The maximum shift of a host atom and outward shift of the neighbours of platinum vacancies

Using SevenNet and the SevenNet-l3i5 method, we computed the maximum shift of a host atom and outward shift of the neighbours for 13 platinum vacancies, and the table gathers them in one place.

\begin{tabular}{lrrrr}
\hline
crystal & crystal structure & defect & max. shift of a host atom (Å) & mean outward shift of neighbours (Å) \\
\hline
Ti4PdPt3Ge4 & P-43m & Pt vacancy, cell of 23 atoms & 0.29 & -0.163 \\
PtSi & Pnma & Pt vacancy, −2\% biaxial strain in the (001) plane, cell of 31 atoms & 0.21 & -0.086 \\
Fe2PdPt & I4/mmm & Pt vacancy, cell of 31 atoms & 0.21 & -0.074 \\
Al2NiCuPt & P3m1 & Pt vacancy, cell of 29 atoms & 0.24 & -0.066 \\
PtSn & NiAs type & Pt vacancy, cell of 31 atoms & 0.16 & -0.062 \\
Pt & I4/mmm & Pt vacancy, −1\% biaxial strain in the (001) plane, cell of 26 atoms & 0.05 & -0.045 \\
HfPtSi & Pnma & Pt vacancy, cell of 23 atoms & 0.09 & -0.040 \\
Al5NiPt2Ru2 & P4mm & Pt vacancy (next to 8 Al, 5 Pt and 1 Ru), cell of 39 atoms & 0.13 & -0.039 \\
TiPt & Pmma & Pt vacancy, cell of 31 atoms & 0.10 & -0.031 \\
PtRh & R-3m & Pt vacancy, cell of 31 atoms & 0.06 & -0.030 \\
ZnPt3O6 & Cmmm & Pt vacancy (4-fold site), cell of 29 atoms & 0.34 & -0.005 \\
PtOsO4 & Cmmm & Pt vacancy, cell of 23 atoms & 0.16 & 0.143 \\
Rb2PtS2 & Immm & Pt vacancy, cell of 34 atoms & 0.36 & 0.315 \\
\hline
\end{tabular}

The largest outward shift of the neighbours belongs to the Pt vacancy in Rb2PtS2 (0.315 Å), while the Pt vacancy in Ti4PdPt3Ge4 has the smallest (−0.163 Å). Among these crystals, no consistent link between the maximum shift of a host atom and the outward shift of the neighbours stands out.